Calculated mean nearest-neighbour distance, minimum direct gap and ionisation energy for films with (10-10) faces that contain tellurium

Below, mean nearest-neighbour distance, minimum direct gap and ionisation energy for 8 films with (10-10) faces that contain tellurium. All of it was calculated in VASP 6.6.1 at the r2SCAN level.

| crystal | crystal structure | film | mean nearest-neighbour distance (Å) | minimum direct gap (eV) | ionisation energy (eV) |
|---|---|---|---|---|---|
| NaLaTe2(10-10) | R-3m | 6.6 Å | 3.058 | 1.61 | 4.53 |
| Pb6Te5Se(10-10) | P-3m1 | 11.7 Å | 3.053 | 0.72 | 4.77 |
| HgTe(10-10) | wurtzite | 4.0 Å | 2.775 | 1.16 | 5.22 |
| CdTe(10-10) | wurtzite | 4.0 Å | 2.771 | 2.14 | 5.56 |
| MgTe(10-10) | wurtzite | 15.8 Å | 2.754 | 3.06 | 6.07 |
| Mg3Zn2CdTe6(10-10) | P31m | 20.1 Å | 2.691 | 2.22 | 5.77 |
| Cd3TeSe2(10-10) | P6_3mc | 7.6 Å | 2.638 | 1.46 | 5.58 |
| ZnTe(10-10) | P6_3mc | 7.4 Å | 2.557 | 1.87 | 5.41 |

The largest mean nearest-neighbour distance belongs to NaLaTe2(10-10), at 3.058 Å, and the smallest mean nearest-neighbour distance to ZnTe(10-10), at 2.557 Å. On the whole, the crystals with a higher ionisation energy are the ones with a smaller mean nearest-neighbour distance. Compare MgTe(10-10) and ZnTe(10-10). The ionisation energy of MgTe(10-10) is higher (6.07 eV against 5.41 eV), but its mean nearest-neighbour distance is larger (2.754 Å against 2.557 Å).